**Crystals of space group P-6m2: density and mean nearest-neighbour distance**

The density and mean nearest-neighbour distance listed here for 16 crystals of space group P-6m2 are calculated values (optB88-vdW, CP2K). The mean atomic mass is taken from the formula, not computed. Such calculations cannot tell whether all of these crystals can be prepared. Some of them are known only on paper.

| crystal | density (g/cm³) | mean nearest-neighbour distance (Å) | mean atomic mass (u) |
|---|---|---|---|
| NbWTe4 | 7.781 | 2.80 | 131.19 |
| Zn3Ag | 7.891 | 2.75 | 76.00 |
| ReSnSe4 | 7.140 | 2.68 | 103.47 |
| WTeSe | 8.931 | 2.67 | 130.14 |
| WMoTe2S2 | 7.402 | 2.60 | 99.85 |
| TaMo3As4 | 9.350 | 2.59 | 96.06 |
| NbWSe4 | 7.404 | 2.59 | 98.77 |
| Zn3TlAs2P | 6.015 | 2.55 | 83.05 |
| ScZn2Se3F | 5.645 | 2.54 | 61.66 |
| TaWSe2S2 | 7.891 | 2.52 | 97.81 |
| ZnSnS2 | 3.652 | 2.47 | 62.05 |
| NbWS4 | 5.922 | 2.45 | 67.50 |
| TaMo3S8 | 5.329 | 2.45 | 60.44 |
| NbPF | 4.933 | 2.44 | 47.63 |
| NbCrAlC | 5.837 | 2.24 | 45.97 |
| GaBAsN | 4.212 | 1.91 | 42.37 |

Sorting by mean nearest-neighbour distance roughly sorts by mean atomic mass as well, with higher mean atomic masses mostly among crystals of larger mean nearest-neighbour distance. The tendency fails for Zn3Ag compared with NbWSe4. Its mean nearest-neighbour distance is larger (2.75 Å against 2.59 Å), but its mean atomic mass is lower (76.00 u against 98.77 u). ScZn2Se3F and TaWSe2S2 have nearly the same mean nearest-neighbour distance (2.54 Å and 2.52 Å) but clearly different mean atomic masses (61.66 u and 97.81 u).